### Calculated volumes per atom for crystals that contain cadmium

Let's look at 10 crystals that contain cadmium. We use VASP with RPBE+D4 to calculate their volumes per atom, and the table sums them up. We don't compute the mean atomic mass. It follows directly from the chemical formula.

```
crystal             volume per atom (Å³)  mean atomic mass (u)
CdF2 (fluorite)                     13.8                    50
CdO (rock salt)                     13.4                    64
CdS (WC type)                       20.5                    72
CdS (wurtzite)                      25.2                    72
CdS (zinc blende)                   25.2                    72
CdS (rock salt)                     19.5                    72
CdSe (rock salt)                    22.5                    96
CdSe (wurtzite)                     28.8                    96
CdSe (zinc blende)                  28.7                    96
CdTe (zinc blende)                  34.7                   120
```

Mean atomic mass and volume per atom tend to move together here: a higher mean atomic mass usually comes with a larger volume per atom. Take CdSe (rock salt) and CdS (wurtzite). The mean atomic mass of CdSe (rock salt) is higher, 96 u against 72 u, but its volume per atom, 22.5 Å³, is smaller than that of CdS (wurtzite), 25.2 Å³.